## Results for tin vacancies in crystals that contain sulfur: outward shift of the neighbours, maximum shift of a host atom and gap between filled and empty levels

Below are 6 tin vacancies in crystals that contain sulfur with their outward shift of the neighbours, maximum shift of a host atom and gap between filled and empty levels, each calculated with PBE using the unnamed plane-wave code.

\begin{tabular}{lrrrrr}
\hline
crystal & crystal structure & defect & mean outward shift of neighbours (Å) & max. shift of a host atom (Å) & gap between filled and empty levels (eV) \\
\hline
SnPbTeS & R3m & Sn vacancy, cell of 27 atoms & 0.1 & 0.3 & 0.00 \\
SnS2 & Fd-3m & Sn vacancy, cell of 47 atoms & -0.2 & 0.8 & 0.08 \\
GeSnS4 & – & Sn vacancy, sheet, cell of 23 atoms & -0.7 & 1.0 & 1.23 \\
SnPS3 & Pc & Sn vacancy (9-fold site), cell of 39 atoms & 0.1 & 1.0 & 0.72 \\
Sn4Se7S & – & Sn vacancy (site 4 of 4), sheet, cell of 35 atoms & 0.2 & 1.2 & 0.00 \\
TiSn3SeS7 & – & Sn vacancy (next to 5 S and 1 Se), sheet, cell of 35 atoms & 0.0 & 1.2 & 0.36 \\
\hline
\end{tabular}

As a rule, the gap between filled and empty levels is smaller where the outward shift of the neighbours is larger, with some exceptions. Compare the Sn vacancy in SnPS3 and the Sn vacancy in SnS2. The outward shift of the neighbours is larger for the Sn vacancy in SnPS3 (0.1 Å against -0.2 Å), but the gap between filled and empty levels of the Sn vacancy in SnPS3 is larger (0.72 eV against 0.08 eV), contrary to the trend. The outward shift of the neighbours spans from -0.7 Å for the Sn vacancy in GeSnS4 to 0.2 Å for the Sn vacancy in Sn4Se7S.